**A computational survey of maximum atomic spin moments in crystals that contain niobium**

Using the unnamed code at the HSEsol level, we have calculated the maximum atomic spin moments of 9 crystals that contain niobium. The results are collected in the table below. Prior to these calculations, all structures were relaxed using PBEsol. The column for mean atomic mass is taken from the formula and is not a result of the calculations.

| crystal | structure | mean atomic mass (u) | max. spin moment of an atom (μB) |
|---|---|---|---|
| Nb4MnS8 | P6_3/mmc | 53 | 3.9 |
| GdNbO4 | I4_1/a | 52 | 6.9 |
| Nb4VS8 | P6_3/mmc | 52 | 1.7 |
| Nb2VWO8 | Cmm2 | 46 | 1.5 |
| TaNb2VO8 | Cmm2 | 45 | 1.8 |
| NbV3S8 | C2/m | 42 | 1.5 |
| NbGaCu4O8 | I-4m2 | 39 | 0.7 |
| Nb2VMoO8 | Cmm2 | 38 | 1.4 |
| NbVO4 | P2_1/c | 35 | 1.5 |

A higher mean atomic mass is, for the most part, accompanied by a larger maximum atomic spin moment. Comparing NbGaCu4O8 with NbVO4 illustrates a departure from the trend. With a mean atomic mass of 39 u against 35 u, NbGaCu4O8 might be expected to follow the pattern, yet its maximum atomic spin moment of 0.7 μB is smaller than the 1.5 μB found for NbVO4. The 6 crystals that contain vanadium have a mean maximum atomic spin moment of 1.6 μB, compared with 3.8 μB for the remainder.